## Mean nearest-neighbour distance, maximum atomic spin moment, density of states near the Fermi level and surface energy in films that contain nickel, computed values

Here you find calculated mean nearest-neighbour distance, maximum atomic spin moment, density of states near the Fermi level and surface energy for 12 films that contain nickel. The method is PBEsol, and the program is the unnamed code.

| crystal | crystal structure | film | mean nearest-neighbour distance (Å) | max. spin moment of an atom (μB) | DOS within 0.2 eV of the Fermi level (states/eV per atom) | surface energy (J/m²) |
|---|---|---|---|---|---|---|
| Ni2Ag3(100) | C2/m | 3.8 Å | 2.56 | 0.50 | 1.25 | 1.5 |
| InNi3(10-10) | P6_3/mmc | 13.7 Å | 2.47 | 0.37 | 1.09 | 1.5 |
| CoNiRu2(110) | Pmmm | 6.3 Å | 2.50 | 1.10 | 1.28 | 2.4 |
| Fe3CoNiPd(010) | Amm2 | 3.6 Å | 2.39 | 2.91 | 1.09 | 2.4 |
| Al6CoNiRu4(010) | Cmmm | 6.2 Å | 2.51 | 0.00 | 0.75 | 2.5 |
| Fe2Co3Ni(110) | Pmm2 | 8.1 Å | 2.41 | 2.74 | 1.10 | 2.5 |
| AlNi3(311) | Cu3Au type | 4.2 Å | 2.36 | 0.37 | 1.17 | 2.7 |
| Fe5CoNi2(010) | Cmm2 | 5.8 Å | 2.40 | 2.89 | 1.01 | 2.7 |
| Fe2Ni(010) | Immm | 5.1 Å | 2.44 | 2.83 | 1.17 | 2.7 |
| Fe2CoNi2(110) | I4/mmm | 5.2 Å | 2.43 | 2.88 | 1.32 | 2.8 |
| FeCoNi(010) | Imm2 | 5.3 Å | 2.43 | 2.82 | 1.24 | 2.8 |
| Fe4Ni(100) | C2/m | 11.5 Å | 2.38 | 2.74 | 1.13 | 3.1 |

Knowing the surface energy of a crystal in this table does not help you guess its density of states near the Fermi level. Of all crystals in the table, Fe2CoNi2(110) has the highest density of states near the Fermi level (1.32 states/eV per atom). Al6CoNiRu4(010) has the lowest density of states near the Fermi level (0.75 states/eV per atom).